The table holds calculated longitudinal speed of sound and mean nearest-neighbour distance for 8 crystals that contain nickel. The method was MACE-MPA-0, and the program was MACE.

| crystal | longitudinal speed of sound (km/s) | mean nearest-neighbour distance (Å) |
|---|---|---|
| In8NiAu (C222) | 2.6 | 2.74 |
| NiCu2Ir (P3m1) | 4.8 | 2.54 |
| YNi3 (Cu3Au type) | 5.2 | 2.74 |
| CoNi2Pt (C2/m) | 5.3 | 2.53 |
| Co2NiCu (Imm2) | 5.6 | 2.49 |
| TiNiGe (P-62m) | 6.0 | 2.47 |
| Ni4Si3Ge (Pm) | 6.2 | 2.30 |
| Ni3PdSi4 (Pm) | 6.3 | 2.32 |

Crystals with a higher longitudinal speed of sound mostly have a smaller mean nearest-neighbour distance. The trend fails for YNi3 and NiCu2Ir. Their longitudinal speed of sound values are 5.2 km/s and 4.8 km/s. Their mean nearest-neighbour distance values are 2.74 Å and 2.54 Å. The mean nearest-neighbour distance of YNi3 is larger, although its longitudinal speed of sound is higher.